**Results for crystals of space group P-4m2 that contain silver: formation energy, lattice parameter a and density**

Below are 7 crystals of space group P-4m2 that contain silver with their formation energy, lattice parameter a and density, each calculated with PBEsol using Quantum ESPRESSO.

\begin{tabular}{lrrr}
\hline
crystal & formation energy (eV/atom) & a (Å) & density (g/cm³) \\
\hline
AlAgSe2 & -0.536 & 3.95 & 5.1 \\
Cd3Cu7Ag2 & 0.070 & 3.81 & 9.7 \\
Ni3Cu7Ag2 & 0.102 & 3.63 & 9.7 \\
LiAgGeN2 & 0.106 & 3.38 & 6.0 \\
CsMgAgSe2 & -0.409 & 4.61 & 4.7 \\
AlAgTe2 & -0.254 & 4.31 & 5.4 \\
In2CuAgS4 & -0.473 & 3.95 & 4.9 \\
\hline
\end{tabular}

In this table, CsMgAgSe2 has the largest lattice parameter a, at 4.61 Å, and LiAgGeN2 the smallest, at 3.38 Å. The lattice parameter a and the density tend to move in opposite directions, so a larger lattice parameter a usually comes with a lower density. One exception is Cd3Cu7Ag2, with a lattice parameter a of 3.81 Å and a density of 9.7 g/cm³, compared with LiAgGeN2, with a lattice parameter a of 3.38 Å and a density of 6.0 g/cm³. Its lattice parameter a is larger, but its density is higher.